**Results for point defects in crystals that contain gold: density of states near the Fermi level, change in volume per atom and distance to the site's neighbours**

Each row gives density of states near the Fermi level, change in volume per atom and distance to the site's neighbours for one of 20 point defects in crystals that contain gold. The values come from r2SCAN calculations in VASP.

```
crystal   crystal structure                      defect  DOS within 0.4 eV of the Fermi level (states/eV per atom)  change in volume (%)  mean distance to neighbours (Å)
LaAu                   Cmcm  Zr-doped, cell of 24 atoms                                                       0.76                −2.403                             3.00
Cu5AuSn2               Amm2                    12.5% As                                                       0.25                −0.860                             2.78
ZrAu2                I4/mmm  Cu-doped, cell of 27 atoms                                                       0.50                −0.808                             2.88
MgAu              CsCl type  Cu-doped, cell of 32 atoms                                                       0.27                −0.734                             2.81
Au5Sn                   R32                       5% Pd                                                       0.28                −0.707                             2.93
Ag3Au            Cu3Au type  Zn-doped, cell of 32 atoms                                                       0.26                −0.474                             2.87
AgAu3            Cu3Au type  Mg-doped, cell of 32 atoms                                                       0.28                −0.135                             2.89
NbAu2                P6/mmm  Ta-doped, cell of 27 atoms                                                       0.34                −0.035                             2.98
Cu2AuSn                Amm2                    12.5% Li                                                       0.27                 0.073                             2.80
AuSn              NiAs type                    12.5% Ag                                                       0.36                 0.085                             2.88
SrAuSi3                I4mm  Ag-doped, cell of 25 atoms                                                       0.26                 0.342                             2.56
Li2CdAu             Heusler  In-doped, cell of 32 atoms                                                       0.28                 0.602                             2.76
InAu3                  Pmmn                      25% Sn                                                       0.31                 0.621                             2.99
In2Au          antifluorite                      25% Ag                                                       0.32                 0.673                             2.85
Au2Bi           cubic Laves                    6.25% Cd                                                       0.26                 0.804                             2.83
InAu2Sb                Pmmn                    12.5% Pb                                                       0.36                 0.935                             2.98
AuSb2                  Pa-3                    12.5% Bi                                                       0.40                 1.388                             2.89
SrAu5                P6/mmm                    16.7% Cs                                                       0.32                 1.485                             3.61
Ga2InAu2           P6_3/mmc                      25% Cd                                                       0.34                 3.600                             2.85
BeAu                  P2_13                      25% In                                                       0.21                 5.417                             2.64
```

- In most cases, the crystal with the higher density of states near the Fermi level also has the larger distance to the site's neighbours.
- An exception: Cu-doped ZrAu2 has a higher density of states near the Fermi level than InAu3 with 25% Sn (0.50 states/eV per atom against 0.31 states/eV per atom), yet its distance to the site's neighbours of 2.88 Å is smaller than the 2.99 Å of InAu3 with 25% Sn.
- Zr-doped LaAu has the highest density of states near the Fermi level in the table, at 0.76 states/eV per atom. BeAu with 25% In has the lowest, at 0.21 states/eV per atom.